Data set on crystals that contain nitrogen, with formation energy and minimum direct gap

This entry records formation energy and minimum direct gap of 13 crystals that contain nitrogen. The values were calculated with PBEsol, using CP2K 2026.2.

| crystal | formation energy (eV/atom) | minimum direct gap (eV) |
|---|---|---|
| ZnGa2SnN4 (I-42m) | −0.30 | 0.6 |
| Ga5InN6 (P31m) | −0.50 | 1.3 |
| Nb3B3N8 (P-6) | −0.59 | 1.4 |
| HfGe2N4 (Pm) | −0.62 | 1.6 |
| Si5SnN8 (R-3m) | −0.80 | 2.6 |
| ScInN2 (R3m) | −0.86 | 1.3 |
| NaNO2 (Imm2) | −0.95 | 2.6 |
| Sc2AlBN4 (Cm) | −1.27 | 2.4 |
| LaCN2Cl (P2_1/m) | −1.35 | 3.8 |
| YSc2AlN4 (Cm) | −1.74 | 1.2 |
| Y3Sc2AlN6 (Cm) | −1.79 | 0.4 |
| Ta3NbN4O4 (Cm) | −2.05 | 2.2 |
| BaTaNO2 (P4/mmm) | −2.52 | 0.3 |

The minimum direct gap and the formation energy did not follow each other in any clear way here. The 3 crystals that contain oxygen had a mean formation energy of −1.84 eV/atom, the others one of −0.98 eV/atom.